### Films with (110) faces: minimum direct gap, surface energy and ionisation energy

The table lists the minimum direct gap, surface energy and ionisation energy of 8 films with (110) faces. All values were calculated with PBEsol in CP2K.

```
crystal       crystal structure    film  minimum direct gap (eV)  surface energy (J/m²)  ionisation energy (eV)
Na2PtH6(110)              Fm-3m   7.7 Å                      3.7                    0.3                   5.977
SrF2(110)              fluorite   8.2 Å                      5.8                    0.6                   6.566
GeS2(110)                 I-42d  11.8 Å                      2.0                    0.6                   6.318
Li3Sb(110)                Fm-3m   9.2 Å                      0.9                    0.7                   4.024
InAlN2(110)              P4/mmm   6.6 Å                      1.5                    0.7                   3.778
TiSiO4(110)                Imm2   9.7 Å                      0.9                    1.3                   6.185
GaN(110)            zinc blende   6.4 Å                      1.7                    1.9                   5.849
Sc4AlN5(110)               C2/m   8.8 Å                      0.8                    3.0                   3.260
```

The largest value of the surface energy is 3.0 J/m², for Sc4AlN5(110). The smallest is 0.3 J/m², for Na2PtH6(110). Crystals with a larger minimum direct gap mostly have a lower surface energy. GaN(110) is an exception. Its minimum direct gap is larger than that of Li3Sb(110) (1.7 eV against 0.9 eV). But its surface energy is higher: 1.9 J/m² against 0.7 J/m². The 3 crystals that contain nitrogen have a mean surface energy of 1.9 J/m². The others have a mean of 0.7 J/m².